Table of density of states near the Fermi level, formation energy and volume per atom for crystals of two elements

PBEsol calculations in Quantum ESPRESSO supplied the density of states near the Fermi level, formation energy and volume per atom of the 10 crystals of two elements in the following table.

```
crystal,DOS within 0.2 eV of the Fermi level (states/eV per atom),formation energy (eV/atom),volume per atom (Å³)
Ag3Sn (Pmmn),0.26,-0.06,18.00
Cu3Ag2 (R-3m),0.29,0.11,13.64
AlSb (Cmcm),0.34,0.00,22.93
NiSn (CsCl type),0.55,-0.03,15.69
CoCu5 (P4/mmm),0.58,0.07,11.13
ZrPd2 (I4/mmm),0.62,-0.78,16.73
Cu3Ir (I4/mmm),0.81,0.16,12.11
AgPt3 (Cu3Au type),0.91,0.04,15.27
Zr2Cu (I4/mcm),1.27,-0.14,18.31
NiPd3 (C2/c),1.59,0.04,13.71
```

Sorting the table by volume per atom shows the formation energy decreasing for the most part. An exception is AlSb: its volume per atom is larger than that of ZrPd2 (22.93 Å³ against 16.73 Å³), yet its formation energy is higher (0.00 eV/atom against −0.78 eV/atom). Of the crystals in the table, Cu3Ir has the highest formation energy, at 0.16 eV/atom, and ZrPd2 the lowest, at −0.78 eV/atom.